# Screening of crystals with the rock-salt structure that contain iodine by density and volume per atom

Using CP2K 2026.2 with PBE+D3(BJ), we computed the density and volume per atom for a set of 6 crystals with the rock-salt structure that contain iodine, listed in the table that follows. One column, the mean atomic mass, is simply worked out from the formula rather than calculated.

\begin{tabular}{lrrr}
\hline
crystal & density (g/cm³) & volume per atom (Å³) & mean atomic mass (u) \\
\hline
KI & 3.2 & 43.05 & 83.0 \\
RbI & 3.5 & 49.81 & 106.2 \\
CsI & 3.8 & 57.51 & 129.9 \\
NaI & 3.8 & 32.71 & 74.9 \\
LiI & 4.4 & 25.23 & 66.9 \\
AgI & 7.1 & 27.53 & 117.4 \\
\hline
\end{tabular}

Sorting the table by mean atomic mass shows that the volume per atom mostly increases along with it, in the sense that a higher mean atomic mass tends to go with a larger volume per atom. Compare AgI with KI: the mean atomic mass is higher for AgI (117.4 u against 83.0 u), while the volume per atom is smaller (27.53 Å³ against 43.05 Å³). Moving down a group changes the volume per atom in a steady upward way here: LiI 25.23 Å³, NaI 32.71 Å³, KI 43.05 Å³, RbI 49.81 Å³, CsI 57.51 Å³.